# Computed maximum zone-centre phonon frequency without LO shift, minimum optical phonon frequency, minimum direct gap and volume per atom for a set of crystals of space group Cmmm that contain oxygen

For each of 11 crystals of space group Cmmm that contain oxygen, the maximum zone-centre phonon frequency without LO shift, minimum optical phonon frequency, minimum direct gap and volume per atom were calculated using PBEsol as implemented in the unnamed code, and the results are collected in the following table.

| crystal | max. phonon at Γ, no LO shift (cm⁻¹) | min. optical phonon at Γ (cm⁻¹) | minimum direct gap (eV) | volume per atom (Å³) |
|---|---|---|---|---|
| SiGeO4 | 871 | 179 | 3.0 | 8.616 |
| Hf3GeO8 | 795 | 77 | 2.5 | 11.707 |
| Ba3Ti2SnO9 | 722 | -229 | 2.4 | 13.003 |
| Ti2SnPb3O9 | 773 | -149 | 2.4 | 12.557 |
| Zr3GeO8 | 777 | 60 | 2.3 | 11.878 |
| ZrSnO4 | 744 | 117 | 2.1 | 12.496 |
| HfTi2Pb3O9 | 803 | -177 | 2.1 | 12.732 |
| Ti3GeO8 | 796 | -116 | 1.5 | 10.119 |
| NbBiO4 | 731 | -174 | 1.4 | 14.016 |
| BaZn3O4 | 583 | -85 | 0.4 | 15.312 |
| Ge3PbO8 | 775 | 91 | 0.3 | 10.517 |

- Across the table, the maximum zone-centre phonon frequency without LO shift is highest for SiGeO4 (871 cm⁻¹) and lowest for BaZn3O4 (583 cm⁻¹).
- Crystals with a larger volume per atom generally have a lower maximum zone-centre phonon frequency without LO shift, although the trend is not without exceptions.
- A comparison of HfTi2Pb3O9 and Ge3PbO8 runs against this tendency. HfTi2Pb3O9 has the larger volume per atom of the two (12.732 Å³ against 10.517 Å³), while its maximum zone-centre phonon frequency without LO shift (803 cm⁻¹) is higher than that of Ge3PbO8 (775 cm⁻¹).
- Replacing one element by the one below it in the same group does not shift the maximum zone-centre phonon frequency without LO shift in a single direction: Ti3GeO8 796 cm⁻¹, Zr3GeO8 777 cm⁻¹, Hf3GeO8 795 cm⁻¹.
- Taking the 5 entries that contain germanium separately, we obtain a mean maximum zone-centre phonon frequency without LO shift of 803 cm⁻¹, against 726 cm⁻¹ for the rest of the table.

Any negative phonon frequency in the table should be read as an imaginary one, indicating that the structure is not stable as given. Calculations of this kind do not show whether all of these crystals can be made, and some of them exist only on paper.